Films with (11-20) faces: band gap and ionisation energy

For 7 films with (11-20) faces we have calculated the band gap and ionisation energy with PW91, using GPAW, and the results are collected in the following table. All crystal structures were first relaxed with a different method, namely r2SCAN, and then used in these calculations.

| crystal | crystal structure | film | band gap (eV) | ionisation energy (eV) |
|---|---|---|---|---|
| InSb(11-20) | wurtzite | 9.4 Å | 1.086 | 4.7 |
| ZnSiN2(11-20) | P3m1 | 4.6 Å | 1.157 | 5.6 |
| B3SbAs2(11-20) | P3m1 | 3.5 Å | 1.111 | 5.2 |
| Zn2BeSeS2(11-20) | P3m1 | 7.5 Å | 2.645 | 6.0 |
| AlInSbP(11-20) | R3m | 10.8 Å | 0.863 | 4.9 |
| KCrS2(11-20) | R-3m | 7.2 Å | 0.186 | 3.4 |
| HfSiC2(11-20) | P3m1 | 5.0 Å | 0.467 | 3.7 |

The band gap tends to follow the ionisation energy. Crystals whose ionisation energy is higher mostly show a larger band gap, though not in every case. Exceptions exist, and AlInSbP(11-20) and InSb(11-20) provide one. Although AlInSbP(11-20) has the higher ionisation energy of the two, 4.9 eV against 4.7 eV, its band gap of 0.863 eV is smaller than that of InSb(11-20), 1.086 eV. The highest ionisation energy in the table belongs to Zn2BeSeS2(11-20) (6.0 eV), the lowest to KCrS2(11-20) (3.4 eV).